**Crystals that contain nitrogen: mean nearest-neighbour distance and density**

The mean nearest-neighbour distance and density of 18 crystals that contain nitrogen were calculated with r2SCAN. The program was VASP 6.6.1. The results are in the table. The mean atomic mass needs no calculation of the crystal. The formula is enough.

```
crystal,mean atomic mass (u),mean nearest-neighbour distance (Å),density (g/cm³)
LaN (P6_3/mmc),76,2.4792,5.9
Hf2Ti4CN (P-3m1),72,2.3483,7.9
YSc2In2N5 (Cmcm),48,2.2843,6.3
In2PN (Pmc2_1),69,2.2767,5.6
ZrHf3N2 (Amm2),109,2.2288,11.7
TiTa4N5 (P-6m2),84,2.2070,13.2
Hf2TaNb2N5 (Imm2),79,2.2020,11.9
TaW2CN2 (Amm2),98,2.1950,15.6
AlIn4N5 (I4/mmm),56,2.1847,7.7
NbMoN2 (R-3m),54,2.1846,8.6
HfW4CN4 (R3m),98,2.1522,15.3
Hf3Nb2SiN6 (P-3m1),69,2.1411,10.7
V2WN3 (P-62c),55,2.0979,9.9
Al5GaP4N2 (Cm),30,2.0939,3.0
La3Ni2B2N3 (I4/mmm),60,2.0375,7.1
Sc2GaInN4 (Pm),41,2.0368,4.9
NbAlN2 (P3m1),37,1.9425,5.1
Al2B3N5 (R3m),16,1.6209,3.4
```

There is a trend. A higher mean atomic mass tends to go with a higher density. Compare LaN and V2WN3. The mean atomic mass is higher for LaN, 76 u against 55 u. Still, the density of LaN is lower, 5.9 g/cm³ against 9.9 g/cm³. The volume per atom of LaN is 21.457 Å³, and that of V2WN3 is 9.117 Å³. Density is mean atomic mass over volume per atom. The larger volume more than makes up for the heavier atoms, so LaN is the less dense of the two. TaW2CN2 has the highest density in the table, 15.6 g/cm³. The lowest density belongs to Al5GaP4N2, with 3.0 g/cm³. Keep in mind that calculations of this kind cannot tell us whether every crystal here can be made. Some are known only on paper.